# Crystals that contain tellurium: minimum direct gap, volume per atom and density

Calculations with WC in GPAW 26.7.0 gave the minimum direct gap, volume per atom and density shown here. The set covers 10 crystals that contain tellurium. Mean atomic mass is a property of the formula, not an output of the calculations.

```
crystal      structure  mean atomic mass (u)  minimum direct gap (eV)  volume per atom (Å³)  density (g/cm³)
BaHgTe2           R-3m                   148                      0.2                  34.5            7.138
MgHgTeSe          P3m1                   108                      0.3                  30.5            5.871
Cd2TeSe          P-4m2                   108                      0.4                  30.9            5.799
BaBeTe2           R-3m                   100                      0.9                  29.2            5.702
ZnTe            P6_422                    96                      0.5                  25.0            6.398
AlInHgTe2S2         C2                    95                      0.7                  28.5            5.512
FeTeSe          Pmn2_1                    87                      0.8                  18.3            7.959
Rb2TeBr6         Fm-3m                    86                      2.1                  34.4            4.168
ZnAlInTe2S2         C2                    75                      0.9                  26.7            4.681
Al2TeC           I-42d                    48                      0.6                  18.5            4.335
```

A higher mean atomic mass usually goes with a smaller minimum direct gap in this table. Not all pairs follow the trend. BaBeTe2 has a higher mean atomic mass than Al2TeC (100 u vs. 48 u). Its minimum direct gap is larger, though: 0.9 eV vs. 0.6 eV. Split the table by whether the crystals contain mercury. The 3 that do have a mean minimum direct gap of 0.4 eV. The others have 0.9 eV. FeTeSe and Rb2TeBr6 have nearly the same mean atomic mass, 87 u and 86 u. Their minimum direct gap differs clearly: 0.8 eV against 2.1 eV.